Here are 12 crystals that contain titanium. The columns show formation energy, density, Drude plasma energy and basal-plane product of resistivity and mean free path. These are calculated values. The method is PBEsol, and the program is GPAW 26.7.0.

```
crystal,formation energy (eV/atom),density (g/cm³),Drude plasma energy (eV),basal-plane product of resistivity and mean free path (×10⁻¹⁶ Ω m²)
TiH2 (rutile),-0.3517,3.6,2.6,22.07
TiH2 (I4/mmm),-0.5936,4.0,3.2,15.81
Ti2C (R-3m),-0.6981,4.6,3.7,10.53
TiAl2Ag (P3m1),-0.0580,5.4,3.7,10.18
LiTiS2 (P-3m1),-1.5193,3.2,3.9,10.48
TiAl3 (I4/mmm),-0.4069,3.4,4.2,14.17
HfTiWC3 (P3m1),-0.6432,11.5,4.3,14.19
TiGa2Ag (I-4m2),-0.2168,7.7,4.9,12.43
TiWGe2 (P4mm),-0.2375,10.2,5.1,9.09
TiGe3 (I4/mmm),-0.1407,6.7,5.8,9.00
TiTaMo2 (P4mm),-0.0885,10.9,6.6,5.64
TiTa2C3 (P-3m1),-0.7865,11.6,6.7,8.87
```

Among these crystals, TiH2 (rutile) has the largest basal-plane product of resistivity and mean free path. TiTaMo2 has the smallest one. There is an inverse trend here. Where the basal-plane product of resistivity and mean free path is larger, the Drude plasma energy is mostly lower.

Not every pair fits. HfTiWC3 has the larger basal-plane product of resistivity and mean free path, 14.19 ×10⁻¹⁶ Ω m² compared with 10.18 ×10⁻¹⁶ Ω m² for TiAl2Ag. Its Drude plasma energy, 4.3 eV, is higher than the 3.7 eV of TiAl2Ag. TiAl3 and Ti2C break the tendency too. TiAl3 has the larger basal-plane product of resistivity and mean free path, with 14.17 ×10⁻¹⁶ Ω m² against 10.53 ×10⁻¹⁶ Ω m². Yet its Drude plasma energy is higher. It is 4.2 eV, against 3.7 eV for Ti2C.